**Results for single layers: minimum direct gap and ionisation energy**

With HSE06@PBE in GPAW, the minimum direct gap and ionisation energy were calculated for 15 single layers, and the table collects the results. All structures used here had previously been relaxed with LDA.

| crystal | minimum direct gap (eV) | ionisation energy (eV) |
|---|---|---|
| ZnCd3F8 | 6.236 | 10.4 |
| ZnCd3Cl8 | 5.637 | 8.7 |
| AlN | 4.939 | 6.2 |
| CdMoTeO6 | 4.893 | 8.6 |
| ZnCd3Br8 | 4.688 | 7.8 |
| ZnCd3I8 | 3.228 | 6.6 |
| MoSe2 | 2.143 | 5.4 |
| Bi2TeSe2 | 1.966 | 6.1 |
| Sb2S3 | 1.888 | 5.6 |
| BiSb3S6 | 1.480 | 6.1 |
| BiSbS3 | 1.391 | 6.1 |
| SnBi2Te4 | 1.102 | 5.0 |
| SnSe | 0.974 | 4.1 |
| Zr2PtSnSe8 | 0.927 | 5.8 |
| GeBi2Te2S2 | 0.788 | 5.2 |

The minimum direct gap ranges from 0.788 eV for GeBi2Te2S2 to 6.236 eV for ZnCd3F8. As a tendency, crystals whose minimum direct gap is larger also have a higher ionisation energy.

The tendency does not hold for MoSe2 and BiSbS3: the minimum direct gap of MoSe2 is larger (2.143 eV against 1.391 eV), but its ionisation energy, 5.4 eV, is lower than that of BiSbS3, 6.1 eV. AlN and ZnCd3Br8 form another exception. Although the minimum direct gap of AlN is larger (4.939 eV against 4.688 eV), its ionisation energy is lower (6.2 eV against 7.8 eV). The mean minimum direct gap is 4.936 eV for the 5 crystals that contain cadmium and 1.760 eV for all others.